## Calculated formation energy and mean nearest-neighbour distance for crystals of space group R3m that contain arsenic

For 10 crystals of space group R3m that contain arsenic, the formation energy and mean nearest-neighbour distance below were calculated with PBE+D3(BJ) in CP2K. The mean atomic mass is not a calculated result but follows from the formula.

| crystal | mean atomic mass (u) | formation energy (eV/atom) | mean nearest-neighbour distance (Å) |
|---|---|---|---|
| GaBSbAs | 69.30 | 0.09 | 2.23 |
| Ga3Sb2As4P | 78.34 | 0.02 | 2.51 |
| CdSnAsP | 84.25 | -0.02 | 2.55 |
| Ga3In2Bi2As3 | 108.15 | -0.02 | 2.62 |
| In5Sb4As | 113.61 | -0.07 | 2.78 |
| SbAsTe2Se | 106.17 | -0.12 | 2.89 |
| Ga5Sb4As | 91.06 | -0.14 | 2.60 |
| Al3Ga2SbAs4 | 64.18 | -0.32 | 2.48 |
| Al5SbAs2P2 | 46.85 | -0.40 | 2.42 |
| AlBAsN | 31.68 | -0.60 | 1.79 |

As a rule, a higher mean atomic mass goes with a larger mean nearest-neighbour distance in this table. Compare GaBSbAs and Al3Ga2SbAs4: the mean atomic mass is 69.30 u against 64.18 u, the mean nearest-neighbour distance 2.23 Å against 2.48 Å, so GaBSbAs combines a higher mean atomic mass with a mean nearest-neighbour distance that is smaller. The largest mean nearest-neighbour distance belongs to SbAsTe2Se, the smallest to AlBAsN.